This table covers 10 crystals of space group C2/m. For each, it gives the volume per atom and electronic permittivity, calculated with PBE+D3(BJ) in the unnamed code.

| crystal | volume per atom (Å³) | electronic relative permittivity |
|---|---|---|
| SbBr3 | 34.0 | 5.2 |
| YCl3 | 30.2 | 2.9 |
| LuCl3 | 28.8 | 3.0 |
| AlBr3 | 27.1 | 3.8 |
| LiAsBr4 | 26.2 | 5.4 |
| CaMgCl4 | 24.9 | 2.8 |
| NbS2Br2 | 23.9 | 6.0 |
| CaMg3Cl8 | 23.5 | 2.9 |
| AlCl3 | 22.5 | 3.1 |
| MgZnCl4 | 21.8 | 3.2 |

For volume per atom, SbBr3 stands at the top with 34.0 Å³. MgZnCl4 stands at the bottom with 21.8 Å³. Here, knowing the electronic permittivity says little about the volume per atom. The mean volume per atom is 23.4 Å³ among the 3 crystals that contain magnesium and 27.5 Å³ among the remaining ones.